The table below gives the density of states near the Fermi level and substitution energy of 9 point defects in crystals that contain sulfur, calculated with r2SCAN in GPAW 26.7.0.

| crystal | crystal structure | defect | DOS within 0.4 eV of the Fermi level (states/eV per atom) | substitution energy (eV) |
|---|---|---|---|---|
| In3Bi3S8 | R-3m | Cd-doped, cell of 28 atoms | 0.20 | -0.5 |
| GaCuS2 | R-3m | Hg-doped, cell of 28 atoms | 0.35 | 1.6 |
| NbSnS2 | P6_3/mmc | Mn-doped, cell of 32 atoms | 0.33 | 0.0 |
| Cu3SbS4 | I-42m | Bi-doped, cell of 32 atoms | 0.36 | 0.3 |
| Zr2CS | P6_3/mmc | Hf-doped, cell of 32 atoms | 0.22 | 0.1 |
| Co2NiS4 | spinel | Sb-doped, cell of 28 atoms | 0.43 | 2.1 |
| Co9S8 | Fm-3m | Ga-doped, cell of 34 atoms | 0.54 | 1.5 |
| KCu4S3 | P4/mmm | I-doped, cell of 32 atoms | 0.41 | 0.1 |
| MoSn3S8 | R-3m | Sb-doped, cell of 24 atoms | 0.40 | 0.3 |

On the whole, a higher density of states near the Fermi level goes with a higher substitution energy. Compare I-doped KCu4S3 with Hg-doped GaCuS2: the density of states near the Fermi level is 0.41 states/eV per atom for I-doped KCu4S3 and 0.35 states/eV per atom for Hg-doped GaCuS2, so higher for I-doped KCu4S3, whereas the substitution energy of I-doped KCu4S3, 0.1 eV, is lower than that of Hg-doped GaCuS2, 1.6 eV. At 0.54 states/eV per atom, the density of states near the Fermi level of Ga-doped Co9S8 is the highest in the table. The density of states near the Fermi level of Cd-doped In3Bi3S8, at 0.20 states/eV per atom, is the lowest.